Let us work through a set of 9 crystals of space group I-4. Their formation energy and elastic constant C13 were calculated with UPET at the PET-MAD-S 1.6+D3(BJ) level and are listed below.

```
crystal,formation energy (eV/atom),C13 (GPa)
Ga4InAs5,-0.42,46
Al5AsN4,-1.22,131
ZnGePbSe4,-0.43,21
ZnSnPbSe4,-0.48,19
AlGa4P5,-0.56,60
CaIn2Se4,-1.09,21
ZnSiPbSe4,-0.51,22
Al5Sb4As,-0.29,42
ZnAlInS4,-1.09,35
```

The highest formation energy in the table belongs to Al5Sb4As (-0.29 eV/atom). The lowest belongs to Al5AsN4 (-1.22 eV/atom). Comparing formation energy with elastic constant C13, we find no clear relation between the two in this table.